For each of 11 crystals that contain scandium, we calculated the formation energy, density, band gap and mean nearest-neighbour distance with PBEsol, using the unnamed code. It should be kept in mind that such calculations cannot tell us whether every one of these crystals can actually be made. Some are known only on paper.

\begin{tabular}{lrrrrr}
\hline
crystal & structure & formation energy (eV/atom) & density (g/cm³) & band gap (eV) & mean nearest-neighbour distance (Å) \\
\hline
MgScZn2 & Heusler & -0.31 & 4.852 & 0.000 & 2.812 \\
ScZn2Ge & P4/mmm & -0.46 & 6.468 & 0.000 & 2.768 \\
Y2Sc4As3Te3 & P-1 & -1.42 & 5.707 & 0.000 & 2.767 \\
YSc2In3N6 & I4mm & -0.86 & 6.760 & 0.527 & 2.262 \\
BaCaScTaO6 & F-43m & -3.22 & 6.256 & 3.132 & 2.164 \\
Sc3AlN4 & C2/m & -1.81 & 4.313 & 0.211 & 2.157 \\
La2ScFeO6 & P4/mmm & -2.92 & 6.594 & 0.000 & 2.076 \\
YScGa6N8 & C2/m & -0.52 & 6.597 & 0.000 & 2.051 \\
ScAuO2 & P6\_3/mmc & -2.26 & 8.401 & 1.874 & 2.048 \\
La2ScAlO6 & P2\_1/c & -3.49 & 6.206 & 4.272 & 2.028 \\
ScNbB4 & P6/mmm & -0.96 & 5.368 & 0.000 & 2.007 \\
\hline
\end{tabular}

Across the table, the density does not follow the band gap in any obvious way. At the two ends of the density range stand ScAuO2, at the top with 8.401 g/cm³, and Sc3AlN4, at the bottom with 4.313 g/cm³.